Table lists 7 crystals of two elements with electron mean free path at 300 K, basal-plane phonon-limited resistivity at 300 K and formation energy, calculated with PBEsol in the unnamed plane-wave code.

| crystal | electron mean free path at 300 K (nm) | basal-plane phonon-limited resistivity at 300 K (μΩ cm) | formation energy (eV/atom) |
|---|---|---|---|
| Nb2P3 (P-6m2) | 4.7 | 49.66 | -0.7872 |
| CuRu5 (P-6m2) | 6.0 | 9.38 | 0.0902 |
| LaZn5 (P6/mmm) | 6.7 | 35.70 | -0.3078 |
| Al6Cu (R-3) | 13.0 | 5.57 | -0.0241 |
| Al2Pd (P-62m) | 7.8 | 21.98 | -0.6060 |
| In2Pd (P4/mmm) | 10.4 | 12.34 | -0.3698 |
| AlCu (R-3m) | 15.0 | 5.26 | -0.1157 |

Where the electron mean free path at 300 K is longer, the basal-plane phonon-limited resistivity at 300 K is mostly lower. Exception: Al2Pd has the longer electron mean free path at 300 K (7.8 nm vs 6.0 nm for CuRu5), but its basal-plane phonon-limited resistivity at 300 K is higher (21.98 μΩ cm vs 9.38 μΩ cm). AlCu has the longest electron mean free path at 300 K in the table, 15.0 nm. Nb2P3 has the shortest, 4.7 nm.